Crystals that contain gallium: densities of states near the Fermi level

For this table we took 6 crystals that contain gallium and ran PBE+D3(BJ) calculations in Quantum ESPRESSO to get their densities of states near the Fermi level. All the crystal structures had been relaxed beforehand with PBE, and those were the structures the calculations used. The mean atomic mass was simply worked out from each formula and was not part of the calculated results.

```json
[
  {"crystal": "Al2Ga3As3N2", "structure": "R3m", "DOS within 0.2 eV of the Fermi level (states/eV per atom)": 0.087, "mean atomic mass (u)": 51.6},
  {"crystal": "Ga5AsP3N", "structure": "Cm", "DOS within 0.2 eV of the Fermi level (states/eV per atom)": 0.009, "mean atomic mass (u)": 53.0},
  {"crystal": "GaInSbN", "structure": "R3m", "DOS within 0.2 eV of the Fermi level (states/eV per atom)": 0.238, "mean atomic mass (u)": 80.1},
  {"crystal": "SrGa2In2", "structure": "Imm2", "DOS within 0.2 eV of the Fermi level (states/eV per atom)": 0.308, "mean atomic mass (u)": 91.3},
  {"crystal": "GaInSbAs", "structure": "R3m", "DOS within 0.2 eV of the Fermi level (states/eV per atom)": 0.116, "mean atomic mass (u)": 95.3},
  {"crystal": "ZnGaHgSb2", "structure": "P2/m", "DOS within 0.2 eV of the Fermi level (states/eV per atom)": 0.422, "mean atomic mass (u)": 115.8}
]
```

ZnGaHgSb2 stood out with the highest density of states near the Fermi level of the set, 0.422 states/eV per atom, and Ga5AsP3N with the lowest density of states near the Fermi level, 0.009 states/eV per atom. Crystals whose mean atomic mass was higher usually had a density of states near the Fermi level that was higher as well, with some exceptions. One exception was Ga5AsP3N against Al2Ga3As3N2. Ga5AsP3N had the higher mean atomic mass (53.0 u against 51.6 u), yet its density of states near the Fermi level was lower, 0.009 states/eV per atom against 0.087 states/eV per atom. Averaged over the 3 crystals that contain arsenic, the density of states near the Fermi level came to 0.071 states/eV per atom, and over the rest to 0.323 states/eV per atom.